Each of the 15 aluminium-doped crystals in the table was calculated with PBEsol using VASP, and the columns give their distance to the site's neighbours, change in volume per atom and substitution energy.

```
crystal     crystal structure                      defect  mean distance to neighbours (Å)  change in volume (%)  substitution energy (eV)
Mg2ZnCdO4                Amm2  Al-doped, cell of 32 atoms                           1.8184                  -0.3                    -2.979
Cr2CuS4                spinel  Al-doped, cell of 28 atoms                           2.2621                   2.2                    -1.512
Mg3Zn2O5                 C2/m  Al-doped, cell of 30 atoms                           1.9763                   1.0                    -1.423
Au                        fcc  Al-doped, cell of 27 atoms                           2.8450                  -0.3                    -1.293
Ti2CuS4                spinel  Al-doped, cell of 28 atoms                           2.2477                   1.1                    -0.802
ZnAu2SnTe4              I-42m  Al-doped, cell of 32 atoms                           2.6644                  -1.6                    -0.678
ZnSiN2                    R3m  Al-doped, cell of 28 atoms                           1.7956                   0.3                    -0.671
Cr2CdS4                spinel  Al-doped, cell of 28 atoms                           2.3036                  -2.3                    -0.625
CdHg5Te6                   P1  Al-doped, cell of 24 atoms                           2.6739                  -2.2                    -0.078
Mg3Ni3As4               P-43m  Al-doped, cell of 30 atoms                           2.6866                  -0.6                     0.657
Zn2TeS                    R3m  Al-doped, cell of 28 atoms                           2.4417                   1.4                     0.715
Si2GeN4                 I-42d  Al-doped, cell of 28 atoms                           1.8579                   1.6                     1.209
Ti3Si3N8                  P-6  Al-doped, cell of 28 atoms                           1.8619                  -0.7                     1.676
Mg2SiGeN4                P2_1  Al-doped, cell of 32 atoms                           1.8705                   1.5                     2.318
CaZnF4                   Cmmm  Al-doped, cell of 24 atoms                           1.8454                  -2.7                     2.917
```

Between the substitution energy and the change in volume per atom there is no clear relation in this table. Taking the 4 crystals that contain silicon as one group and the rest as another, the mean substitution energy comes to 1.133 eV and -0.464 eV.

The defects considered here are neutral, and their energies refer to atoms exchanged with the pure elements.